### Computed densities of states near the Fermi level of crystals that contain copper

For 10 crystals that contain copper, the table gives the densities of states near the Fermi level as calculated with LDA. The calculations were run in FLEUR. Before these calculations, the structures had been relaxed with r2SCAN. The mean atomic mass needs no calculation of this kind, since it follows from the formula of each crystal.

```
crystal             DOS within 0.2 eV of the Fermi level (states/eV per atom)  mean atomic mass (u)
In3Ni2Cu (Cmmm)                                                           0.5                    88
Cu7Rh (Fm-3m)                                                             0.5                    68
Al5Cu (C2/m)                                                              0.4                    33
AlCu7 (Fm-3m)                                                             0.3                    59
ScInCu (P6_3/mmc)                                                         0.8                    74
Zr3Cu (Cu3Au type)                                                        1.3                    84
CoCu4 (R-3m)                                                              0.6                    63
CuPt3 (I4/mmm)                                                            1.3                   162
NiCu2Pt (P4/mmm)                                                          1.3                    95
Al4CuRh (P4/mmm)                                                          0.5                    46
```

- Crystals with a higher density of states near the Fermi level mostly have a higher mean atomic mass as well.
- Compare ScInCu and In3Ni2Cu: the density of states near the Fermi level is higher for ScInCu (0.8 states/eV per atom, against 0.5 states/eV per atom), but the mean atomic mass is lower (74 u, against 88 u).
- On average, the density of states near the Fermi level is 0.4 states/eV per atom for the 3 crystals that contain aluminium and 0.9 states/eV per atom for the remaining ones.